The table below lists the densities of states near the Fermi level of 6 crystals that contain ruthenium, as calculated with TASK in VASP 6.6.1. All calculations start from geometries that had been relaxed with r2SCAN. Unlike the other columns, the mean atomic mass is determined by the formula alone and was not calculated.

\begin{tabular}{lrr}
\hline
crystal & mean atomic mass (u) & DOS within 0.2 eV of the Fermi level (states/eV per atom) \\
\hline
RuO2 (rutile) & 44.4 & 0.5 \\
BaSrRu2O6 (Imm2) & 52.3 & 0.3 \\
AlRu (CsCl type) & 64.0 & 0.7 \\
ScRuGe (P-62m) & 72.9 & 0.2 \\
RuSe4 (C2/m) & 83.4 & 0.2 \\
Ru3Ge (P6\_3/mmc) & 94.0 & 1.4 \\
\hline
\end{tabular}

No clear relation between the density of states near the Fermi level and the mean atomic mass appears in this table.